Using Quantum ESPRESSO 7.5, the degree of spin polarisation near the Fermi level and maximum atomic spin moment of the 9 crystals of three elements collected in this table were computed with PBE. All crystal structures were relaxed beforehand with LDA.

```
crystal,degree of spin polarisation (%),max. spin moment of an atom (μB)
SrRuO3 (I4/mcm),19.83,0.86
YFeO3 (R-3c),55.62,1.78
VMnO4 (Cmmm),30.63,2.24
VCrO4 (Cmmm),92.74,1.84
VFeO4 (Cmmm),69.41,1.30
SrRuO3 (cubic perovskite),1.95,0.82
ScTiO3 (R3c),15.32,0.47
In2CoNi (P4/mmm),5.37,0.60
MnZn2Ni (P4/mmm),38.25,2.64
```

- In most cases, a larger maximum atomic spin moment goes together with a higher degree of spin polarisation near the Fermi level.
- One deviation concerns VMnO4 and VFeO4, where the maximum atomic spin moment is larger for VMnO4 (2.24 μB, compared with 1.30 μB for VFeO4) but the degree of spin polarisation near the Fermi level of VMnO4 (30.63 %) is lower than that of VFeO4 (69.41 %).
- SrRuO3 (cubic perovskite) and ScTiO3 provide a further exception: with 0.82 μB, the maximum atomic spin moment of SrRuO3 (cubic perovskite) is larger than the 0.47 μB of ScTiO3, while the degree of spin polarisation near the Fermi level of SrRuO3 (cubic perovskite), at 1.95 %, is lower than that of ScTiO3 (15.32 %).
- At the upper end of the range of degree of spin polarisation near the Fermi level lies VCrO4 with 92.74 %, and at the lower end SrRuO3 (cubic perovskite) with 1.95 %.